**Young's modulus, formation energy and bulk modulus of crystals that contain carbon**

Below are 13 crystals that contain carbon with their Young's modulus, formation energy and bulk modulus. We computed them with r2SCAN+rVV10, using the unnamed code.

```
crystal             Young's modulus (GPa)  formation energy (eV/atom)  bulk modulus (GPa)
CO2 (rutile)                           14                     -1.3985                  11
CO2 (Pa-3)                             15                     -1.4078                  13
Ti4C3N (Pm-3m)                        508                     -1.3400                 278
TaC (zinc blende)                     244                     -0.2230                 240
Si3Ge2SnC6 (P-62m)                    121                      0.6637                  87
ZrC (NiAs type)                       345                     -0.8787                 231
Ti4CN3 (Pm-3m)                        533                     -1.8173                 295
CO2 (Cmce)                             15                     -1.3992                  12
TaC (NiAs type)                       479                     -0.3979                 315
ZrC (zinc blende)                     110                     -0.4340                 154
TaC (rock salt)                       569                     -0.7563                 346
Se2C (Pa-3)                            10                      0.6808                   8
CO2 (P4_2/mnm)                         14                     -1.3985                  11
```

Crystals with a higher bulk modulus mostly have a higher Young's modulus as well. TaC (zinc blende) and ZrC (NiAs type) break the trend. With 240 GPa, the bulk modulus of TaC (zinc blende) is higher than the 231 GPa of ZrC (NiAs type). The Young's modulus of TaC (zinc blende) is lower, though: 244 GPa against 345 GPa.